The table below lists the density of states near the Fermi level and maximum atomic spin moment of 13 point defects in crystals that contain manganese, as calculated with PBEsol in SIESTA.

```
crystal,crystal structure,defect,DOS within 0.4 eV of the Fermi level (states/eV per atom),max. spin moment of an atom (μB)
MnCrSb2,Pnnm,12.5% V,0.612,3.0
MnFePt6,P4/mmm,8.33% Ag,0.827,3.9
Mn3Sn,P6_3/mmc,25% Pb,1.112,1.7
SrMn2As2,P-3m1,"Ge-doped, cell of 30 atoms",0.804,2.8
MnB2,P6/mmm,"Hf-doped, cell of 24 atoms",0.329,2.2
MnCuAs,P4/nmm,"Co-doped, cell of 24 atoms",0.435,3.2
MnNi2Sn,Heusler,25% In,0.652,3.5
MnAu,CsCl type,"Cu-doped, cell of 32 atoms",0.577,3.9
MnAuSb,half-Heusler,25% Co,0.784,4.4
MnPt,P4/mmm,"Zn-doped, cell of 32 atoms",0.624,3.9
Mn2CrTe3,C2/m,"Bi-doped, cell of 24 atoms",0.455,4.2
MnAl4Ni3,P4/mmm,12.5% Ge,0.454,2.0
MnPt3,Cu3Au type,25% Co,0.988,3.8
```

Of all entries, the maximum atomic spin moment is largest for MnAuSb with 25% Co and smallest for Mn3Sn with 25% Pb, the values being 4.4 μB and 1.7 μB respectively. The density of states near the Fermi level does not appear to follow the maximum atomic spin moment in any systematic way for the crystals listed here. A mean maximum atomic spin moment of 3.9 μB is found for the 3 entries that contain platinum, compared with 3.1 μB for the rest of the table.